# Crystals of space group C2/m that contain oxygen: formation energy, maximum atomic spin moment and volume per atom

VASP 6.6.1 was used with PBE+U to calculate formation energy, maximum atomic spin moment and volume per atom. The calculations cover 12 crystals of space group C2/m that contain oxygen. The table below gives the results. Unlike the other values, the mean atomic mass requires no calculation. The formula determines it.

| crystal | mean atomic mass (u) | formation energy (eV/atom) | max. spin moment of an atom (μB) | volume per atom (Å³) |
|---|---|---|---|---|
| EuAlBrO2 | 58 | −3.071 | 6.7 | 18.82 |
| Mn2P2O7 | 26 | −2.588 | 4.7 | 11.93 |
| Na3Mn2IrO6 | 39 | −1.782 | 4.4 | 11.61 |
| Na2Mn2O3F2 | 27 | −2.144 | 4.0 | 16.17 |
| LiMnCuO3 | 29 | −1.696 | 3.8 | 9.65 |
| Li2Fe2TeO6 | 32 | −1.792 | 3.7 | 11.53 |
| KCoMo2O8 | 35 | −1.943 | 3.1 | 17.23 |
| Na4Fe2NiO6 | 28 | −1.529 | 3.0 | 13.98 |
| Cr2Ga2GeO8 | 34 | −2.017 | 2.9 | 11.69 |
| Cr4Bi2O9F2 | 48 | −2.072 | 2.8 | 12.19 |
| VCo3AsO8 | 33 | −1.736 | 2.7 | 11.34 |
| SrZrV2O8 | 34 | −3.015 | 0.0 | 16.23 |

In this table, the maximum atomic spin moment and the formation energy show no clear relation. Of all crystals in the table, EuAlBrO2 has the largest maximum atomic spin moment, with 6.7 μB. SrZrV2O8 has the smallest, with 0.0 μB.